## Calculated Poisson's ratio, Young's modulus, elastic constant C11 and maximum zone-centre phonon frequency without LO shift of crystals that contain sodium

In the following table, 15 crystals that contain sodium are compared by their Poisson's ratio, Young's modulus, elastic constant C11 and maximum zone-centre phonon frequency without LO shift, each value calculated with r2SCAN in GPAW.

| crystal | structure | Poisson's ratio | Young's modulus (GPa) | C11 (GPa) | max. phonon at Γ, no LO shift (cm⁻¹) |
|---|---|---|---|---|---|
| CsNa2Bi | Heusler | 0.284 | 22 | 36 | 125 |
| NaBr | rock salt | 0.248 | 34 | 48 | 141 |
| Na2CdSiS4 | I-42m | 0.403 | 25 | 53 | 525 |
| KNaSe | P4/nmm | 0.277 | 28 | 36 | 195 |
| Na3PSe4 | I-43m | 0.375 | 18 | 41 | 412 |
| NaAlCd2Te4 | I-42m | 0.356 | 30 | 49 | 308 |
| Na3BiSe4 | I-43m | 0.429 | 9 | 33 | 214 |
| NaAlTe2 | I-42d | 0.353 | 21 | 49 | 331 |
| NaAuTe | P6_3/mmc | 0.340 | 34 | 104 | 129 |
| NaTiAs | P4/nmm | 0.288 | 62 | 90 | 301 |
| NaCuSe | P4/nmm | 0.286 | 60 | 95 | 187 |
| NaPb3 | Cu3Au type | 0.349 | 34 | 50 | 139 |
| NaAlGe | half-Heusler | 0.208 | 89 | 114 | 276 |
| NaPt2 | cubic Laves | 0.272 | 180 | 203 | 238 |
| NaLi2P | Heusler | 0.203 | 73 | 76 | 350 |

Na3BiSe4 has the highest Poisson's ratio in the table, 0.429, and NaLi2P the lowest Poisson's ratio, 0.203. On the whole, a higher Poisson's ratio goes with a lower Young's modulus in this table.

NaPb3 and CsNa2Bi run against this tendency: the Poisson's ratio of NaPb3 is higher (0.349 against 0.284), yet its Young's modulus is higher (34 GPa against 22 GPa). Likewise, NaAuTe has a higher Poisson's ratio than KNaSe (0.340 versus 0.277), while its Young's modulus is higher, with 34 GPa for NaAuTe against 28 GPa for KNaSe. For KNaSe, the Poisson's ratio is 0.277 and the Young's modulus is 28 GPa. For NaPt2, the Poisson's ratio is nearly the same at 0.272, while the Young's modulus is clearly different at 180 GPa.